Listed below are 14 films that contain tin with their surface energy and mean nearest-neighbour distance, as obtained from PBE calculations in VASP 6.6.1.

| crystal | crystal structure | film | surface energy (J/m²) | mean nearest-neighbour distance (Å) |
|---|---|---|---|---|
| MgSnO3(0001) | R-3 | 4.8 Å | 0.820 | 1.9518 |
| TiCo2Sn(110) | Heusler | 4.3 Å | 1.525 | 2.3702 |
| MgSnP2(110) | I-42d | 4.2 Å | 0.562 | 2.4460 |
| ZrHfNi2Sn2(11-20) | R3m | 8.7 Å | 1.855 | 2.5608 |
| Cu2AgSn(010) | P2_1/m | 8.9 Å | 0.689 | 2.6690 |
| CdPt2Sn(11-20) | P-6m2 | 4.1 Å | 0.916 | 2.6778 |
| La2SnS5(100) | Pbam | 11.9 Å | 0.350 | 2.6890 |
| CuAu3Sn4(100) | C2/m | 16.5 Å | 0.772 | 2.7194 |
| SnPbSeS(11-20) | R3m | 8.5 Å | 0.176 | 2.7203 |
| SnPbTeS(11-20) | R3m | 8.8 Å | 0.173 | 2.7683 |
| Sn2SbCl(11-20) | R-3m | 4.5 Å | 0.221 | 2.8277 |
| CdSnTe3(11-20) | R3m | 4.4 Å | 0.008 | 2.8627 |
| Na2LiSn(10-10) | P6_3/mmc | 8.7 Å | 0.549 | 2.9473 |
| Ag3Sn(100) | Pmmn | 7.3 Å | 0.592 | 2.9794 |

Where the mean nearest-neighbour distance is larger, the surface energy is mostly lower. Against the trend, Ag3Sn(100), although its mean nearest-neighbour distance (2.9794 Å) is larger than that of SnPbSeS(11-20) (2.7203 Å), has a surface energy of 0.592 J/m², which is higher than the 0.176 J/m² of SnPbSeS(11-20). Mean nearest-neighbour distance: 2.5608 Å (ZrHfNi2Sn2(11-20)) against 1.9518 Å (MgSnO3(0001)). Surface energy: 1.855 J/m² (ZrHfNi2Sn2(11-20)) against 0.820 J/m² (MgSnO3(0001)). Here too the mean nearest-neighbour distance of ZrHfNi2Sn2(11-20) is larger and its surface energy is higher, contrary to the tendency. Across the table, the mean nearest-neighbour distance ranges from 1.9518 Å for MgSnO3(0001) to 2.9794 Å for Ag3Sn(100).